**Computed values of lattice parameter a and density for crystals of the CsCl type that contain ruthenium**

The table lists the lattice parameter a and density of 6 crystals of the CsCl type that contain ruthenium, calculated with HSE06 in VASP. Only the mean atomic mass comes from the formula. It is not an outcome of the calculations.

<table>
<tr><th>crystal</th><th>a (Å)</th><th>mean atomic mass (u)</th><th>density (g/cm³)</th></tr>
<tr><td>AlRu</td><td>2.972</td><td>64.03</td><td>8.1</td></tr>
<tr><td>RuSi</td><td>2.900</td><td>64.58</td><td>8.8</td></tr>
<tr><td>GaRu</td><td>2.995</td><td>85.40</td><td>10.6</td></tr>
<tr><td>RuGe</td><td>2.997</td><td>86.85</td><td>10.7</td></tr>
<tr><td>AgRu</td><td>3.120</td><td>104.47</td><td>11.4</td></tr>
<tr><td>PtRu</td><td>3.072</td><td>148.07</td><td>17.0</td></tr>
</table>

No crystal here exceeds AgRu in lattice parameter a, and none falls below RuSi. In most cases, where the lattice parameter a is larger, the density is higher too. AlRu and RuSi go against this tendency: AlRu has the larger lattice parameter a of the two (2.972 Å against 2.900 Å), yet its density, 8.1 g/cm³, is lower than that of RuSi, 8.8 g/cm³.